Mean nearest-neighbour distance, band gap and ionisation energy across films that contain oxygen

The table below lists 14 films that contain oxygen with their mean nearest-neighbour distance, band gap and ionisation energy, all of them calculated with PBE in VASP.

| crystal | crystal structure | film | mean nearest-neighbour distance (Å) | band gap (eV) | ionisation energy (eV) |
|---|---|---|---|---|---|
| ZrSiO4(100) | I-4m2 | 5.6 Å | 1.7766 | 3.166 | 5.9 |
| ScInO3(10-10) | P6_3/mmc | 12.0 Å | 2.0842 | 1.403 | 5.4 |
| CaWO4(001) | I4_1/a | 5.8 Å | 1.8920 | 4.264 | 7.6 |
| LaLuO3(100) | P2_1/m | 11.9 Å | 2.2408 | 3.291 | 5.2 |
| MgZn2CdO4(010) | Cm | 5.1 Å | 1.9537 | 1.486 | 5.8 |
| NaCuO2(100) | C2/m | 8.6 Å | 1.9802 | 0.342 | 5.4 |
| ZrTiO4(100) | C2/m | 15.6 Å | 1.9498 | 2.308 | 6.1 |
| SiO2(0001) | P3_221 | 7.3 Å | 1.5923 | 3.509 | 8.4 |
| ZnSO4(100) | I-4 | 10.0 Å | 1.5594 | 4.274 | 8.3 |
| AlGaO3(11-20) | R-3 | 7.4 Å | 1.8570 | 2.228 | 7.0 |
| AgBiO2(110) | Pmc2_1 | 10.6 Å | 2.1795 | 1.583 | 4.3 |
| Si2SO3(001) | – | 7 Å, S at the surface | 1.6765 | 2.885 | 7.1 |
| Si5Te2O8(001) | – | 9 Å, Te at the surface | 1.7179 | 1.547 | 5.6 |
| Sc2Si2O7(110) | C2/m | 5.1 Å | 1.7184 | 3.602 | 6.9 |

There is a tendency here: where the ionisation energy is higher, the band gap is usually larger too. The tendency does not hold for every pair. MgZn2CdO4(010) has the higher ionisation energy (5.8 eV against 5.2 eV for LaLuO3(100)), yet its band gap of 1.486 eV is smaller than that of LaLuO3(100), at 3.291 eV. Likewise, if you compare AlGaO3(11-20) with ZrSiO4(100), you find that the ionisation energy of AlGaO3(11-20) is higher, at 7.0 eV versus 5.9 eV, but the band gap of AlGaO3(11-20) (2.228 eV) is smaller than that of ZrSiO4(100) (3.166 eV). With ionisation energies of 5.9 eV and 5.8 eV, ZrSiO4(100) and MgZn2CdO4(010) are practically level, while their band gaps, 3.166 eV and 1.486 eV, differ clearly.